Numerical experiment: change in volume per atom, substitution energy and distance to the site's neighbours of arsenic-doped crystals

For each of 12 arsenic-doped crystals, the change in volume per atom, substitution energy and distance to the site's neighbours were calculated with PBE+D3(BJ) in the unnamed code and entered in the table below.

| crystal | crystal structure | defect | change in volume (%) | substitution energy (eV) | mean distance to neighbours (Å) |
|---|---|---|---|---|---|
| NbMoSe2S2 | P-6m2 | As-doped, cell of 24 atoms | −0.833 | 1.490 | 2.65 |
| TaSnSe2S2 | Pm | As-doped, cell of 24 atoms | 0.354 | 1.477 | 2.69 |
| PdBi2 | I4/mmm | As-doped, −1.2% biaxial strain in the (001) plane, cell of 27 atoms | −0.941 | 0.272 | 3.29 |
| PtTe2 | CdI2 type | As-doped, cell of 27 atoms | −1.436 | 0.244 | 2.59 |
| ZrHfTe2Se2 | P3m1 | As-doped, cell of 24 atoms | −0.910 | 1.526 | 2.62 |
| InSb3Te6 | R3m | As-doped, cell of 40 atoms | −1.365 | 0.530 | 2.77 |
| WTe2 | Pmn2_1 | As-doped, cell of 24 atoms | −2.370 | 0.312 | 2.56 |
| Mo4TeSe4S3 | Cm | As-doped, cell of 24 atoms | −1.680 | 1.415 | 2.51 |
| MnBi2Te2Se2 | Cm | As-doped, cell of 28 atoms | −1.002 | 0.959 | 2.82 |
| BiSb3Te6 | P1 | As-doped, cell of 30 atoms | −2.553 | 0.717 | 2.99 |
| In4TeSeS2 | P3m1 | As-doped, cell of 32 atoms | −0.740 | 1.493 | 2.61 |
| WS2 | P6_3/mmc | As-doped, +2.4% biaxial strain in the (0001) plane, cell of 24 atoms | −0.747 | 2.009 | 2.54 |

Of the crystals in the table, As-doped TaSnSe2S2 has the largest change in volume per atom, at 0.354 %, and As-doped BiSb3Te6 the smallest, at −2.553 %. The substitution energy and the change in volume per atom broadly go together: crystals whose substitution energy is higher mostly have a larger change in volume per atom.

As-doped Mo4TeSe4S3 and As-doped PdBi2 do not fit the pattern. With 1.415 eV, As-doped Mo4TeSe4S3 has a higher substitution energy than As-doped PdBi2 with 0.272 eV, yet the change in volume per atom of As-doped Mo4TeSe4S3 (−1.680 %) is smaller than that of As-doped PdBi2 (−0.941 %). For As-doped NbMoSe2S2 and As-doped TaSnSe2S2 the substitution energy is nearly equal (1.490 eV, 1.477 eV), while the change in volume per atom differs markedly (−0.833 %, 0.354 %). All defects are taken as neutral, with energies given for exchange of atoms with the pure elements.